This file covers 10 crystals that contain niobium. Their quasiparticle mass enhancement and maximum lasting d-shell moment are results of calculations with PBEsol+DMFT in w2dynamics 1.1.5 on the bands of Quantum ESPRESSO 7.5, not measured values. Before the present calculations, each structure was relaxed with r2SCAN. The DMFT results are for the paramagnetic state at 600 K.

| crystal | structure | mass enhancement | max. lasting moment of a d shell (μB) |
|---|---|---|---|
| HfNbSi | Ima2 | 1.06 | 0.08 |
| Nb6CoRh | Pm-3 | 1.25 | 0.33 |
| NbSe | NiAs type | 1.15 | 0.16 |
| NbVNi4 | Pmmn | 1.38 | 0.30 |
| NbAu2 | P6/mmm | 1.12 | 0.08 |
| Nb2C | Pnnm | 1.07 | 0.00 |
| Nb4Sn3 | I4/mmm | 1.11 | 0.12 |
| NbW2Si6 | Fmmm | 1.03 | 0.07 |
| Nb3Cu4 | I4/mmm | 1.16 | 0.18 |
| ZrNbN2 | P-6m2 | 1.02 | 0.05 |

Across the table, the quasiparticle mass enhancement mostly rises with the maximum lasting d-shell moment, though not in every case. The tendency does not hold for NbW2Si6 and Nb2C. Although the maximum lasting d-shell moment of NbW2Si6 is larger (0.07 μB compared with 0.00 μB), its quasiparticle mass enhancement, 1.03, is smaller than that of Nb2C, 1.07. Values of the maximum lasting d-shell moment lie between 0.00 μB, for Nb2C, and 0.33 μB, for Nb6CoRh.